### Density and mean nearest-neighbour distance across crystals that contain manganese

Tabulated are calculated density and mean nearest-neighbour distance (MACE-MPA-0, MACE 0.3.16) for 12 crystals that contain manganese. The mean atomic mass is not a calculated result but follows from the formula.

| crystal | structure | density (g/cm³) | mean atomic mass (u) | mean nearest-neighbour distance (Å) |
|---|---|---|---|---|
| Mn2Sb | P4/nmm | 7.693 | 77 | 2.705 |
| MnFeNiPdPt4 | Amm2 | 15.079 | 132 | 2.680 |
| NaMnAs | P4/nmm | 4.339 | 51 | 2.646 |
| MnNi2Pd | I-4m2 | 9.053 | 70 | 2.612 |
| Li2MnCl4 | I4/mmm | 2.483 | 30 | 2.541 |
| MnFe4Co3 | Cmmm | 8.147 | 57 | 2.464 |
| MnMo3P4 | P-6m2 | 7.060 | 58 | 2.377 |
| MnIn2O4 | spinel | 6.019 | 50 | 2.149 |
| MnIn4FeO8 | F-43m | 6.022 | 50 | 2.145 |
| BaMnO3 | P6_3/mmc | 5.525 | 48 | 2.131 |
| Mn3AlC | Pm-3m | 5.993 | 41 | 2.077 |
| Mn3CrO8 | C2/m | 4.864 | 29 | 1.916 |

The mean nearest-neighbour distance ranges from 1.916 Å for Mn3CrO8 to 2.705 Å for Mn2Sb. Mean nearest-neighbour distance and mean atomic mass tend to increase together across the table.

Compared with MnIn4FeO8, Li2MnCl4 has a larger mean nearest-neighbour distance, 2.541 Å against 2.145 Å, but a lower mean atomic mass, 30 u against 50 u. The mean nearest-neighbour distance barely separates Mn2Sb (2.705 Å) from MnFeNiPdPt4 (2.680 Å), whereas the mean atomic mass does: 77 u against 132 u.